# Crystals that contain lanthanum: formation energy and mean nearest-neighbour distance

The table below lists the formation energy and mean nearest-neighbour distance of 7 crystals that contain lanthanum, as calculated with PBEsol in GPAW.

| crystal | structure | formation energy (eV/atom) | mean nearest-neighbour distance (Å) |
|---|---|---|---|
| LaYAl2O6 | R32 | −3.369 | 1.9865 |
| La2YAlO6 | P4/mmm | −3.148 | 2.1077 |
| La2CuO4 | I4/mmm | −2.616 | 2.1267 |
| Sr2LaNbO6 | I4/m | −3.053 | 2.1440 |
| LaNi2Ge2 | I4/mmm | −0.731 | 2.5345 |
| LaLu3S4 | Pm-3m | −1.945 | 2.7304 |
| LaY2Se3 | Immm | −1.908 | 2.8580 |

A larger mean nearest-neighbour distance is, for the most part, accompanied by a higher formation energy. Sr2LaNbO6 departs from this tendency. Its mean nearest-neighbour distance is larger than that of La2CuO4 (2.1440 Å against 2.1267 Å), yet its formation energy is lower (−3.053 eV/atom against −2.616 eV/atom). Of the crystals listed, LaY2Se3 has the largest mean nearest-neighbour distance, at 2.8580 Å, and LaYAl2O6 the smallest mean nearest-neighbour distance, at 1.9865 Å. Calculations of this kind do not establish whether all of these crystals can be made, and some of them exist only on paper.